We calculated the maximum zone-centre phonon frequency without LO shift and Fermi velocity of 6 crystals that contain nickel with r2SCAN+rVV10, using the unnamed code, and the results are listed below.

| crystal | max. phonon at Γ, no LO shift (cm⁻¹) | mean Fermi velocity (×10⁵ m/s) |
|---|---|---|
| NiCu2Bi (Heusler) | 162.07 | 6.1 |
| NiCu2Pb (Heusler) | 178.01 | 7.0 |
| Ni2SeS (P-6m2) | 248.33 | 3.7 |
| Fe2Ni (antifluorite) | 289.01 | 3.5 |
| AlNiCu2 (Heusler) | 321.05 | 8.2 |
| NiB (Cmcm) | 798.20 | 5.1 |

The maximum zone-centre phonon frequency without LO shift ranges from 162.07 cm⁻¹ for NiCu2Bi up to 798.20 cm⁻¹ for NiB. Knowing the Fermi velocity of one of these crystals tells you little about its maximum zone-centre phonon frequency without LO shift. Crystals that contain copper (3 of them) have a mean maximum zone-centre phonon frequency without LO shift of 220.38 cm⁻¹, whereas the other crystals average 445.18 cm⁻¹.